**Calculated band gap and volume per atom for crystals that contain sulfur**

The table below lists the band gap and volume per atom of 10 crystals that contain sulfur, calculated with PBEsol in the unnamed code. The mean atomic mass in the table is not a result of the calculations but follows directly from the formula.

```
crystal,structure,mean atomic mass (u),band gap (eV),volume per atom (Å³)
HgTe4S,Pmmn,124,0.0,29.788
ErS2,P4/nmm,77,0.0,18.555
SnPbSeS,C2,109,0.0,26.044
ZnCd3SeS3,Ima2,72,0.9,24.016
Ta3FeS6,P6_322,79,0.0,15.872
Al4SbPS3,P-6m2,40,0.0,20.486
SrNiS2O,Cmcm,45,0.0,16.545
La2SeS,P4/mmm,97,0.0,25.898
TiCr3S6,R3,40,0.0,15.761
ReMoTe2S2,Imm2,100,0.0,21.319
```

Mean atomic mass and volume per atom follow each other loosely: the crystals with a higher mean atomic mass are mostly those with a larger volume per atom. A counterexample is given by Ta3FeS6 and Al4SbPS3. Although Ta3FeS6 has the higher mean atomic mass (79 u against 40 u), a smaller volume per atom is obtained for it (15.872 Å³ against 20.486 Å³).